Comparing crystals of the Cu3Au type that contain zirconium by lattice parameter a and elastic constant C44

The following table holds results for 7 crystals of the Cu3Au type that contain zirconium, namely their lattice parameter a and elastic constant C44. These were computed with PBE in CP2K 2026.2.

```
crystal  a (Å)  C44 (GPa)
YZr3     4.635         41
ZrHg3    4.455         41
ScZr3    4.528         44
MgZr3    4.500         50
ZrZn3    4.074         68
ZrAl3    4.108         72
ZrIr3    3.972        205
```

The largest lattice parameter a in the table belongs to YZr3 (4.635 Å), and the smallest to ZrIr3 (3.972 Å). The lattice parameter a mostly runs against the elastic constant C44, so that a higher elastic constant C44 tends to come with a smaller lattice parameter a. One exception is ScZr3 compared with ZrHg3: its elastic constant C44 is higher, 44 GPa against 41 GPa, but its lattice parameter a of 4.528 Å is larger than the 4.455 Å of ZrHg3.